The table below lists the Young's modulus, effective hole mass and elastic constant C11 of 9 crystals of three elements. All values were calculated with r2SCAN+D3(BJ) in GPAW.

```
crystal                    Young's modulus (GPa)  hole mass (mₑ)  C11 (GPa)
KNaTe (P4/nmm)                              27.1            0.79      36.83
CsPbI3 (cubic perovskite)                   21.6            0.14      43.04
GaIn3Te4 (P3m1)                             35.0            0.19      61.02
In2TeSe (P3m1)                              36.5            0.18      63.39
AlInTe2 (P-6m2)                             35.9            0.31      66.38
Ga2TeSe (P6_3mc)                            44.7            0.27      89.67
SnSeS (P3m1)                                53.5            0.68     123.22
HfSnS4 (P3m1)                               58.4            0.92     143.96
ZrHfS4 (P3m1)                               59.0            0.82     147.32
```

When the crystals were compared, those with a larger effective hole mass mostly also had a higher Young's modulus. KNaTe and In2TeSe went against this. With 0.79 mₑ, KNaTe had a larger effective hole mass than In2TeSe, which had 0.18 mₑ. Even so, the Young's modulus of KNaTe, 27.1 GPa, was lower than that of In2TeSe, 36.5 GPa. For the 3 crystals that contain sulfur, the mean effective hole mass came to 0.81 mₑ, compared with 0.31 mₑ for all the others. The effective hole mass ranged from 0.14 mₑ for CsPbI3 to 0.92 mₑ for HfSnS4.